## Computed net spin moments per atom for crystals of four elements

For 17 crystals of four elements, the table gives the net spin moments per atom obtained from revPBE calculations in SIESTA. All calculations start from structures previously relaxed with PBE. The column of mean atomic mass needs no calculation, since it follows from the formula.

```
crystal              mean atomic mass (u)  net moment per atom (μB)
Sr3NbRu2O9 (Cmmm)                    46.8                      0.20
CuHgC2O6 (R-3)                       38.4                      0.10
CrMoCN (R3m)                         43.5                      0.32
Cr2FeSnC (P4/mmm)                    58.1                      0.78
NbV2WO8 (P2/m)                       42.2                      0.35
Ba2NbFeO6 (P4/mmm)                   51.9                      0.43
Co3NiSiGe (Pm)                       56.0                      0.31
TiFe2BiO6 (R3)                       46.5                      0.02
FeAgC2O6 (R-3)                       28.4                      0.50
Co3RuSiGe (Pm)                       63.1                      0.18
Sc2Co2N3Cl3 (P-6m2)                  35.6                      0.41
La2MnCoO6 (Fm-3m)                    48.8                      0.59
NbVCrN3 (P-62c)                      39.6                      0.22
Ti2VMoO8 (Cmm2)                      30.9                      0.25
Mn6Cd2CN (P4/mmm)                    58.0                      1.85
Li2NbCr3O8 (R-3m)                    27.9                      0.64
MnFe2CoNi8 (P4/mmm)                  57.9                      1.31
```

At 1.85 μB, the net spin moment per atom of Mn6Cd2CN is the largest in the set. That of TiFe2BiO6, 0.02 μB, is the smallest. For these crystals, knowing the net spin moment per atom says little about the mean atomic mass. Of the entries, 3 contain manganese, and their mean net spin moment per atom is 1.25 μB, compared with 0.34 μB for the remaining crystals.